### Computed maximum zone-centre phonon frequency without LO shift and shear modulus for crystals that contain potassium

Using SevenNet with SevenNet-l3i5, I obtained the maximum zone-centre phonon frequency without LO shift and shear modulus of 8 crystals that contain potassium, listed in the table below.

```
crystal             max. phonon at Γ, no LO shift (cm⁻¹)  shear modulus (GPa)
KB3C5 (Amm2)                                      1351.8                   34
RbKCd2F6 (Fm-3m)                                   475.9                   23
RbKMg2F6 (P4/mmm)                                  426.3                   41
KSn2BiO6 (Amm2)                                    709.3                   67
KNb2BiO6 (P4/mmm)                                  640.9                   37
KLaRu2O6 (P4/mmm)                                  583.1                   59
K8NbGaO8 (C2/m)                                    709.8                    9
Rb3K3Au2O2 (P-4m2)                                 254.8                   10
```

Of the crystals in the table, KB3C5 has the highest maximum zone-centre phonon frequency without LO shift (1351.8 cm⁻¹) and Rb3K3Au2O2 the lowest (254.8 cm⁻¹). The maximum zone-centre phonon frequencies without LO shift show no clear dependence on the shear moduli in this table. Separating the 3 crystals that contain rubidium from the rest gives mean maximum zone-centre phonon frequencies without LO shift of 385.7 cm⁻¹ and 799.0 cm⁻¹, respectively.